Computed values: density and volume per atom of crystals of space group P6_3/mmc

Below are the density and volume per atom of 12 crystals of space group P6_3/mmc. We calculated them with PBEsol+D3(BJ), using VASP 6.6.1. Bear in mind that the mean atomic mass is not a computed value. The formula fixes it.

```
crystal  density (g/cm³)  volume per atom (Å³)  mean atomic mass (u)
Rh                  12.9                 13.22                 102.9
Tc                  11.8                 13.68                  97.0
Ag                  11.3                 15.90                 107.9
WSe2                10.1                 18.76                 113.9
MoTe2                8.6                 22.71                 117.0
TaS2                 7.9                 17.25                  81.7
MoSe2                7.5                 18.62                  84.6
MoS2                 5.4                 16.34                  53.4
Ti2AlC               4.2                 13.16                  33.7
Na3Bi                4.1                 28.37                  69.5
Mg                   1.9                 21.45                  24.3
Li                   0.6                 18.17                   6.9
```

Crystals with a higher mean atomic mass tend to have a higher density as well. The rule is not strict. MoTe2 is an exception. Its mean atomic mass is higher than that of Rh (117.0 u against 102.9 u). Yet its density is lower: 8.6 g/cm³ against 12.9 g/cm³.

MoTe2 has the heavier atoms, yet it is the less dense of the two. The reason is space. Its volume per atom is 22.71 Å³, against 13.22 Å³ for Rh. Density is mean atomic mass over volume per atom, so this settles it. The density ranges from 0.6 g/cm³ for Li to 12.9 g/cm³ for Rh. Going down a group gives a clean trend here: MoS2 5.4 g/cm³, MoSe2 7.5 g/cm³, MoTe2 8.6 g/cm³. The density increases each time.